## Calculated electron affinity, band gap and ionisation energy of films with (010) faces

In GPAW 26.7.0, with PBEsol, the electron affinity, band gap and ionisation energy were calculated for 11 films with (010) faces, and the table reports the results. Relaxation of the crystal structures had been done beforehand with r2SCAN.

```
crystal          crystal structure    film  electron affinity (eV)  band gap (eV)  ionisation energy (eV)
HgP4(010)                   P2_1/c  13.0 Å                    4.37           0.46                    4.83
GaIn3P4(010)                    Cm   6.1 Å                    4.28           1.23                    5.51
Al2GaSb2As(010)               Imm2  19.1 Å                    4.14           0.51                    4.66
HfTiO4(010)               P2_12_12  10.1 Å                    4.03           2.74                    6.77
MgCd2Te2Se(010)                 Cm  11.2 Å                    3.99           1.63                    5.62
Al2GaSb3(010)                 Imm2  19.6 Å                    3.94           0.66                    4.60
AlGaInP3(010)                   Cm   3.9 Å                    3.58           2.06                    5.65
Ga3In2As5(010)                  Cm   4.1 Å                    3.51           1.62                    5.12
PbSO3(010)                  P2_1/m  10.6 Å                    2.86           2.91                    5.78
Zn2BeTeS2(010)                Imm2   3.9 Å                    2.57           2.15                    4.71
CaH2(010)                     Pnma   8.9 Å                    1.34           3.12                    4.46
```

In general, a larger electron affinity goes with a smaller band gap in this table. Compare HfTiO4(010) and Ga3In2As5(010). Although the electron affinity of HfTiO4(010) is larger (4.03 eV against 3.51 eV), its band gap (2.74 eV) is larger than the 1.62 eV of Ga3In2As5(010). Of the entries, 5 contain gallium, and their mean band gap is 1.22 eV, compared with 2.17 eV for the remaining crystals.